Below you find the volume per atom, density of states near the Fermi level and density of 10 crystals that contain nickel. None of these values were measured. They were calculated with PBE in CP2K. The column with the mean atomic mass needs no calculation. You can get it from the formula alone.

```
crystal	volume per atom (Å³)	DOS within 0.2 eV of the Fermi level (states/eV per atom)	mean atomic mass (u)	density (g/cm³)
NiPdIr2Si4 (Pm)	14.2	0.258	82.7	9.7
Li3NiC4 (Immm)	10.3	0.128	15.9	2.6
NiPtW (Imm2)	14.0	0.601	145.9	17.3
Zr2ZnNiGe2 (Immm)	16.8	0.424	75.3	7.5
CoNiSi4 (R-3m)	13.0	0.197	38.3	4.9
In2NiCu2Au (P-6m2)	16.7	0.333	102.1	10.2
ZnNi (P4/mmm)	12.1	0.316	62.0	8.5
AlNi3C (Pm-3m)	10.7	0.431	43.0	6.7
NiPtAsI (P3m1)	20.5	0.644	113.9	9.2
AlNiCu (half-Heusler)	14.4	0.568	49.7	5.7
```

There is a tendency in the table. Crystals with a larger volume per atom generally show a higher mean atomic mass. It holds for most crystals, but not necessarily for all. The trend has exceptions, and Zr2ZnNiGe2 and NiPtW are one example. Zr2ZnNiGe2 has a larger volume per atom than NiPtW (16.8 Å³ versus 14.0 Å³). Still, the mean atomic mass of Zr2ZnNiGe2 is lower (75.3 u versus 145.9 u). Let us start with the volume per atom. NiPtAsI has the largest volume per atom in the table, at 20.5 Å³. Li3NiC4 has the smallest, at 10.3 Å³. Compare NiPdIr2Si4 and NiPtW. Their volume per atom is almost the same, 14.2 Å³ and 14.0 Å³. Their mean atomic mass is clearly different, 82.7 u and 145.9 u.